Calculated Debye temperature, bulk modulus and shear modulus for crystals of three elements

The table below lists Debye temperature, bulk modulus and shear modulus for 10 crystals of three elements, all calculated with MACE-MPA-0 in MACE.

```
crystal  structure  elastic Debye temperature (K)  bulk modulus (GPa)  shear modulus (GPa)
Nb3CN2       P-6m2                         584.86              336.08               120.76
ScGaO3        C2/m                         565.67              148.51                68.01
CoNiCu2       Pmmm                         410.00              156.77                68.28
Al3As2P      I-4m2                         403.98               87.87                37.79
ZrPtGe2     P4/nmm                         344.16              137.23                74.23
CoCuPt        I4mm                         340.66              174.90                78.11
Ga3SbP2       P3m1                         305.94               64.60                32.18
LiAsO3        R-3c                         303.81               32.09                15.91
In2AsP       F-43m                         242.00               60.37                24.12
In5As4P       Imm2                         225.03               56.08                22.25
```

There is a tendency for bulk modulus and shear modulus to rise together: where the bulk modulus is higher, the shear modulus is usually higher too. Against the tendency, ScGaO3 and ZrPtGe2 stand the other way round in shear modulus: ScGaO3 has the higher bulk modulus (148.51 GPa vs. 137.23 GPa), but a shear modulus of 68.01 GPa, which is lower than 74.23 GPa.

Of all entries, Nb3CN2 shows the highest bulk modulus, 336.08 GPa, and LiAsO3 the lowest, 32.09 GPa. For the 4 entries that contain arsenic, the mean bulk modulus comes to 59.10 GPa. The remaining crystals average 169.68 GPa.